The table holds calculated net spin moment per atom, volume per atom, density and band gap. It covers 8 crystals that contain selenium. The method is PBE, and the program is VASP 6.6.1.

```json
[
  {"crystal": "Mn2TeSe (P3m1)", "net moment per atom (μB)": 2.5, "volume per atom (Å³)": 29.062, "density (g/cm³)": 4.520, "band gap (eV)": 0.0},
  {"crystal": "Fe3Se2S (P3m1)", "net moment per atom (μB)": 1.1, "volume per atom (Å³)": 19.956, "density (g/cm³)": 4.958, "band gap (eV)": 0.0},
  {"crystal": "MnGe4Te3Se2 (I4mm)", "net moment per atom (μB)": 0.5, "volume per atom (Å³)": 25.100, "density (g/cm³)": 5.863, "band gap (eV)": 0.0},
  {"crystal": "Gd2SeO2 (P-3m1)", "net moment per atom (μB)": 2.8, "volume per atom (Å³)": 18.274, "density (g/cm³)": 7.732, "band gap (eV)": 1.3},
  {"crystal": "V2SeI2O (P4mm)", "net moment per atom (μB)": 0.5, "volume per atom (Å³)": 24.708, "density (g/cm³)": 5.048, "band gap (eV)": 0.0},
  {"crystal": "CrAgSe2 (R3m)", "net moment per atom (μB)": 0.8, "volume per atom (Å³)": 21.452, "density (g/cm³)": 6.150, "band gap (eV)": 0.3},
  {"crystal": "Cd3CoSe3S (Amm2)", "net moment per atom (μB)": 0.4, "volume per atom (Å³)": 26.609, "density (g/cm³)": 5.189, "band gap (eV)": 0.2},
  {"crystal": "CrMoSe6 (Fm-3m)", "net moment per atom (μB)": 0.2, "volume per atom (Å³)": 28.951, "density (g/cm³)": 4.458, "band gap (eV)": 0.0}
]
```

A higher density tends to go with a smaller volume per atom. MnGe4Te3Se2 and Fe3Se2S run against this tendency. The density of MnGe4Te3Se2 is higher, at 5.863 g/cm³ against 4.958 g/cm³. Yet its volume per atom is larger, at 25.100 Å³ against 19.956 Å³. Density equals mean atomic mass over volume per atom. For MnGe4Te3Se2, the volume per atom is larger than for Fe3Se2S. The mean atomic mass is also larger, at 88.6 u against 59.6 u. The mass wins, so MnGe4Te3Se2 is the denser crystal. The volume per atom ranges from 18.274 Å³ for Gd2SeO2 to 29.062 Å³ for Mn2TeSe. Fe3Se2S and V2SeI2O share almost the same density: 4.958 g/cm³ against 5.048 g/cm³. Their volume per atom differs clearly: 19.956 Å³ against 24.708 Å³.